Let's look at 9 crystals of three elements. We use the unnamed code with PBEsol to calculate their c-axis product of resistivity and mean free path, bulk modulus and c-axis phonon-limited resistivity at 300 K, and the table sums them up.

```
crystal           c-axis product of resistivity and mean free path (×10⁻¹⁶ Ω m²)  bulk modulus (GPa)  c-axis phonon-limited resistivity at 300 K (μΩ cm)
In2SbP (R-3m)                                                              11.90                66.2                                                  35
Y3Zn2Cu (P4/mmm)                                                           18.66                70.0                                                  81
In4NiAu (P4/mmm)                                                           11.74                84.9                                                   7
In2Ni3Cu (P-6m2)                                                           10.38               127.8                                                   7
TiCoAg2 (P4mm)                                                              9.82               136.5                                                  43
Al2CuRu (P4/mmm)                                                           12.01               171.7                                                  11
AgIr2W (P4/mmm)                                                             8.46               251.5                                                  23
Pt2RhIr (P3m1)                                                              7.31               307.8                                                  21
PtRhRu2 (I4/mmm)                                                            3.72               320.8                                                   7
```

If we compare any two crystals, the one with the larger c-axis product of resistivity and mean free path most often has the lower bulk modulus. Take Al2CuRu and In4NiAu. The c-axis product of resistivity and mean free path of Al2CuRu is larger, 12.01 ×10⁻¹⁶ Ω m² against 11.74 ×10⁻¹⁶ Ω m², but its bulk modulus, 171.7 GPa, is higher than that of In4NiAu, 84.9 GPa. If we scan the bulk modulus column, PtRhRu2 comes out on top and In2SbP ends up at the bottom.